## A table of lattice parameter c and volume per atom for crystals of the CdI2 type

We calculated the lattice parameter c and volume per atom of 9 crystals of the CdI2 type with PET-OMat-S, using UPET, and collect the results here.

| crystal | c (Å) | volume per atom (Å³) |
|---|---|---|
| TaRe2 | 2.7990 | 16.0 |
| Ag2O | 4.9983 | 14.7 |
| Fe2Pd | 6.3941 | 13.3 |
| TaW2 | 2.8015 | 16.7 |
| Co2Cu | 6.1823 | 11.2 |
| Nb2W | 2.8341 | 17.5 |
| CoGe2 | 5.5267 | 15.0 |
| NbW2 | 2.7888 | 16.8 |
| WMo2 | 2.7466 | 15.9 |

Of all the crystals listed, Nb2W has the largest volume per atom (17.5 Å³) and Co2Cu the smallest (11.2 Å³). As a rule, the lattice parameter c is smaller where the volume per atom is larger, with some exceptions. One exception is Nb2W, with a volume per atom of 17.5 Å³ and a lattice parameter c of 2.8341 Å, compared with WMo2, with a volume per atom of 15.9 Å³ and a lattice parameter c of 2.7466 Å. Its volume per atom is larger, but its lattice parameter c is larger. If we split the table, the 4 crystals that contain tungsten come to a mean volume per atom of 16.7 Å³, compared with 14.0 Å³ for the remaining ones.